## Point defects in crystals that contain cobalt: maximum shift of a host atom and outward shift of the neighbours

Shown below are 10 point defects in crystals that contain cobalt with their maximum shift of a host atom and outward shift of the neighbours. All values were calculated with EAM using LAMMPS.

```
crystal	crystal structure	defect	max. shift of a host atom (Å)	mean outward shift of neighbours (Å)
CoNi3	I4/mmm	Co-on-Ni antisite (site 1 of 2), cell of 32 atoms	0.00	0.001
FeCo8Ni3	P-31m	Fe-on-Ni antisite (site 1 of 2), cell of 36 atoms	0.01	-0.001
CoCu6Pt	P4/mmm	Cu-on-Pt antisite, cell of 32 atoms	0.02	-0.014
FeCoNi	I4mm	Ni vacancy, cell of 26 atoms	0.02	-0.020
FeCo3	P4/mmm	Fe vacancy, cell of 31 atoms	0.04	-0.028
Fe2Co3Cu3	P4mm	Fe vacancy (next to 4 Co and 8 Cu), cell of 31 atoms	0.07	-0.029
Al5Co4Ni	P4/m	Al vacancy (8-fold site), cell of 29 atoms	0.05	-0.050
Fe7Co	Im-3m	Fe vacancy (next to 2 Co and 6 Fe), cell of 31 atoms	0.06	-0.057
CoCuPt2	Pmmm	Pt vacancy, cell of 31 atoms	0.12	-0.065
Fe6CoPt	P4/mmm	Co vacancy, cell of 31 atoms	0.07	-0.068
```

As a rule, a larger outward shift of the neighbours goes with a smaller maximum shift of a host atom, though the pattern is not strict. The trend does not hold everywhere. Compared with the Fe vacancy in Fe7Co, the Fe vacancy in Fe2Co3Cu3 has a larger outward shift of the neighbours (-0.029 Å against -0.057 Å), but its maximum shift of a host atom is larger (0.07 Å against 0.06 Å).